**Crystals of three elements: minimum direct gap and volume per atom**

We take 11 crystals of three elements and compare their minimum direct gap and volume per atom, calculated with vdW-DF3-opt2 using Quantum ESPRESSO.

| crystal | structure | minimum direct gap (eV) | volume per atom (Å³) |
|---|---|---|---|
| AlAgO2 | P6_3/mmc | 2.527 | 11.18 |
| AgNbO3 | P4mm | 1.702 | 12.59 |
| LiIO3 | P6_3 | 3.268 | 12.86 |
| CaMoO4 | I4_1/a | 3.301 | 12.91 |
| ScAgO2 | P6_3/mmc | 2.638 | 13.78 |
| BaCu2O2 | I4_1/amd | 1.437 | 16.48 |
| Ge2As2O | Cmc2_1 | 0.707 | 21.04 |
| Zn2CdS3 | Imm2 | 1.456 | 21.26 |
| KGaS2 | I-42d | 2.372 | 24.64 |
| Ge3Te2Se | P3m1 | 0.636 | 25.78 |
| GeBi2Se4 | R3m | 0.407 | 27.80 |

Crystals with a larger minimum direct gap tend to have a smaller volume per atom, though not in every case. Compare CaMoO4 and AlAgO2. The minimum direct gap of CaMoO4 is larger (3.301 eV against 2.527 eV), but its volume per atom is larger (12.91 Å³ against 11.18 Å³). Split the table: the 3 crystals that contain germanium average 0.583 eV in minimum direct gap, the remaining ones 2.338 eV. The minimum direct gap spans from GeBi2Se4, at 0.407 eV, to CaMoO4, at 3.301 eV.